Computed values for crystals that contain selenium: c-axis lattice thermal conductivity at 300 K, mean nearest-neighbour distance and maximum zone-centre phonon frequency without LO shift

The table below covers 7 crystals that contain selenium. For each one it gives the c-axis lattice thermal conductivity at 300 K, mean nearest-neighbour distance and maximum zone-centre phonon frequency without LO shift as I computed them with PBEsol in the unnamed code.

```
crystal      structure  c-axis lattice thermal conductivity at 300 K (W/(m K))  mean nearest-neighbour distance (Å)  max. phonon at Γ, no LO shift (cm⁻¹)
Pb3TeSeS          P3m1                                                     1.2                                3.037                                 189.1
SnPb3Te2Se2        R3m                                                     1.2                                3.073                                 143.5
Cu2ZnSnSe4         I-4                                                     7.6                                2.418                                 221.8
Cd3HgSe4          P3m1                                                     1.9                                2.637                                 190.3
ZnCd5Se6          P3m1                                                     4.6                                2.583                                 221.8
GaCuSe2          I-42d                                                     9.4                                2.394                                 243.8
BaSe3          P-42_1m                                                     1.2                                2.627                                 242.1
```

As a rough trend, the entries with a larger mean nearest-neighbour distance have a lower c-axis lattice thermal conductivity at 300 K. One case that doesn't fit is Cd3HgSe4 compared with BaSe3. The mean nearest-neighbour distance of Cd3HgSe4 is 2.637 Å and that of BaSe3 is 2.627 Å, but the c-axis lattice thermal conductivity at 300 K of Cd3HgSe4 (1.9 W/(m K)) is higher than the 1.2 W/(m K) of BaSe3. The mean nearest-neighbour distance ranges from 2.394 Å for GaCuSe2 up to 3.073 Å for SnPb3Te2Se2.